Crystals of three elements: Poisson's ratio, elastic constant C12 and density

Here we look at 18 crystals of three elements. Their Poisson's ratio, elastic constant C12 and density were calculated with MACE-MPA-0, using MACE 0.3.16, and are collected in the table.

```json
[
  {"crystal": "HfTaB2 (P4/mmm)", "Poisson's ratio": 0.2412, "C12 (GPa)": 211, "density (g/cm³)": 12.024},
  {"crystal": "Fe2CoNi (I-4m2)", "Poisson's ratio": 0.3890, "C12 (GPa)": 186, "density (g/cm³)": 8.291},
  {"crystal": "GaFeCo2 (Heusler)", "Poisson's ratio": 0.3025, "C12 (GPa)": 178, "density (g/cm³)": 8.566},
  {"crystal": "Zr2CrN3 (I4/mmm)", "Poisson's ratio": 0.3002, "C12 (GPa)": 169, "density (g/cm³)": 6.736},
  {"crystal": "FeNi2Rh (P3m1)", "Poisson's ratio": 0.3208, "C12 (GPa)": 150, "density (g/cm³)": 9.282},
  {"crystal": "Ta5Nb5Si6 (I-4)", "Poisson's ratio": 0.2795, "C12 (GPa)": 140, "density (g/cm³)": 9.989},
  {"crystal": "Hf2MoSi6 (I4/mmm)", "Poisson's ratio": 0.2557, "C12 (GPa)": 120, "density (g/cm³)": 7.690},
  {"crystal": "AlCoNi (half-Heusler)", "Poisson's ratio": 0.4315, "C12 (GPa)": 113, "density (g/cm³)": 5.765},
  {"crystal": "Cr2AlCo (F-43m)", "Poisson's ratio": 0.2567, "C12 (GPa)": 100, "density (g/cm³)": 6.624},
  {"crystal": "Fe6NiPt (P4/mmm)", "Poisson's ratio": 0.3552, "C12 (GPa)": 84, "density (g/cm³)": 9.809},
  {"crystal": "Al6Ni3Ag (P-3m1)", "Poisson's ratio": 0.2663, "C12 (GPa)": 83, "density (g/cm³)": 4.991},
  {"crystal": "InNi2Ag (P4/mmm)", "Poisson's ratio": 0.3409, "C12 (GPa)": 68, "density (g/cm³)": 9.552},
  {"crystal": "Mg3CdO4 (P-4m2)", "Poisson's ratio": 0.3344, "C12 (GPa)": 44, "density (g/cm³)": 3.903},
  {"crystal": "Mg4ZnS5 (I4/m)", "Poisson's ratio": 0.2383, "C12 (GPa)": 43, "density (g/cm³)": 3.062},
  {"crystal": "CoCuS2 (R-3m)", "Poisson's ratio": 0.3157, "C12 (GPa)": 38, "density (g/cm³)": 4.838},
  {"crystal": "GaAuTe2 (R3m)", "Poisson's ratio": 0.3724, "C12 (GPa)": 31, "density (g/cm³)": 6.761},
  {"crystal": "LaNO4 (I4_1/amd)", "Poisson's ratio": 0.3906, "C12 (GPa)": 29, "density (g/cm³)": 4.731},
  {"crystal": "Li4ZnP2 (R-3m)", "Poisson's ratio": 0.3132, "C12 (GPa)": 20, "density (g/cm³)": 2.033}
]
```

If we order the crystals by elastic constant C12, the density mostly increases along the list as well. Not every pair follows this. Although Zr2CrN3 has a higher elastic constant C12 than Fe6NiPt (169 GPa against 84 GPa), its density is lower (6.736 g/cm³ against 9.809 g/cm³). The trend also fails for Fe2CoNi and Ta5Nb5Si6: Fe2CoNi has the higher elastic constant C12 of the two (186 GPa against 140 GPa), but its density is lower, 8.291 g/cm³ compared with 9.989 g/cm³ for Ta5Nb5Si6. Looking down the elastic constant C12 column, the largest value belongs to HfTaB2 (211 GPa) and the smallest to Li4ZnP2 (20 GPa). Look at Fe6NiPt (elastic constant C12 84 GPa, density 9.809 g/cm³) and Al6Ni3Ag (elastic constant C12 83 GPa, density 4.991 g/cm³): close in the one, clearly apart in the other. A mean elastic constant C12 of 150 GPa is found for the 4 crystals that contain iron, and one of 86 GPa for the rest.